Mean nearest-neighbour distance and surface energy of films that contain molybdenum

This table covers 11 films that contain molybdenum. For each crystal it gives mean nearest-neighbour distance and surface energy. The values come from PET-OMAD-S calculations run in UPET.

| crystal | crystal structure | film | mean nearest-neighbour distance (Å) | surface energy (J/m²) |
|---|---|---|---|---|
| ZrMoTe8(100) | P422 | 6.5 Å | 2.823 | 0.202 |
| Al12Mo(001) | Im-3 | 3.8 Å | 2.665 | 1.361 |
| TaWMo3(010) | Cm | 6.7 Å | 2.657 | 3.141 |
| W3Mo2(100) | C2/m | 6.4 Å | 2.587 | 3.671 |
| W5Mo2(100) | Fmmm | 6.4 Å | 2.532 | 4.011 |
| W2MoSi6(001) | C222 | 13.3 Å | 2.498 | 1.893 |
| WMo3N2(100) | Imm2 | 6.3 Å | 2.065 | 2.042 |
| TiMoC(11-20) | P3m1 | 7.5 Å | 2.043 | 3.339 |
| TaMoCN(11-20) | P-6m2 | 10.8 Å | 2.040 | 1.497 |
| LiMoC2(11-20) | R-3m | 6.1 Å | 1.995 | 1.327 |
| CaMoO4(001) | I4_1/a | 11.1 Å | 1.875 | 0.460 |

Knowing the surface energy of a crystal in this table says little about its mean nearest-neighbour distance.